Band gaps of crystals that contain germanium

Take 15 crystals that contain germanium. Their band gaps were worked out with PBEsol+D3(BJ) in GPAW, and that is what the table shows. The crystal structures were relaxed beforehand with PBEsol, and these calculations start from those structures. Keep in mind that the mean atomic mass is fixed by the formula and isn't calculated.

\begin{tabular}{lrrr}
\hline
crystal & structure & band gap (eV) & mean atomic mass (u) \\
\hline
GaCu6Ge & Pmm2 & 0.000 & 65.45 \\
Na2GeTeO6 & R3 & 2.947 & 34.22 \\
GeS2 & Fdd2 & 2.367 & 45.58 \\
In2Ge2O7 & C2/m & 2.004 & 44.26 \\
Ge3SnO8 & P2 & 1.604 & 38.72 \\
GeO2 & P4\_12\_12 & 3.391 & 34.88 \\
SiGe5Sn3C9 & P31m & 1.103 & 47.53 \\
Ge2SiN4 & R3m & 1.857 & 32.77 \\
Zn2Cu4GeSnSe8 & C2 & 0.000 & 75.50 \\
Rb8GeSnS8 & F-43m & 2.022 & 62.86 \\
Na2ZnGe & F-43m & 0.000 & 46.00 \\
Ge2SiN4 & Pm & 2.848 & 32.77 \\
Cd2GeSnP4 & I-4 & 0.595 & 67.51 \\
Ba2GeSnO6 & P4/mmm & 0.000 & 56.20 \\
SiGe4SnN8 & Pm & 1.850 & 39.24 \\
\hline
\end{tabular}

GeS2 and Na2ZnGe have nearly the same mean atomic mass, 45.58 u and 46.00 u, yet their band gaps are clearly apart, at 2.367 eV and 0.000 eV. If you sort by mean atomic mass, the band gaps tend to drop as you go, so a higher mean atomic mass mostly goes with a smaller band gap. An exception is Rb8GeSnS8: its mean atomic mass is higher than that of Ge3SnO8 (62.86 u against 38.72 u), yet its band gap is larger (2.022 eV against 1.604 eV).